Calculated values (revPBE, VASP) of the density and volume per atom for 9 crystals of two elements follow. The mean atomic mass is not a calculated result. It follows from the formula.

| crystal | structure | density (g/cm³) | mean atomic mass (u) | volume per atom (Å³) |
|---|---|---|---|---|
| HgTe | I-4m2 | 9.20 | 164.09 | 29.60 |
| GdIn3 | Cu3Au type | 7.94 | 125.43 | 26.24 |
| MgS | wurtzite | 1.98 | 28.18 | 23.59 |
| BAs | zinc blende | 5.02 | 42.87 | 14.17 |
| MoSi2 | P6_222 | 6.17 | 50.71 | 13.65 |
| WC | Cmmm | 13.60 | 97.93 | 11.96 |
| TaN | rock salt | 14.85 | 97.48 | 10.90 |
| Si3N4 | P-43m | 3.27 | 20.04 | 10.17 |
| RhO2 | fluorite | 7.45 | 44.97 | 10.03 |

Where the density is higher, the mean atomic mass is mostly higher too. TaN goes against this: its density is higher than that of HgTe (14.85 g/cm³ against 9.20 g/cm³), yet its mean atomic mass is lower (97.48 u against 164.09 u). The volume per atom of HgTe is 29.60 Å³, that of TaN only 10.90 Å³. This outweighs the heavier atoms of HgTe, which is therefore the less dense crystal. Density ranges from 1.98 g/cm³ for MgS to 14.85 g/cm³ for TaN. Densities from revPBE are usually slightly too low, because its volumes are slightly larger than measured.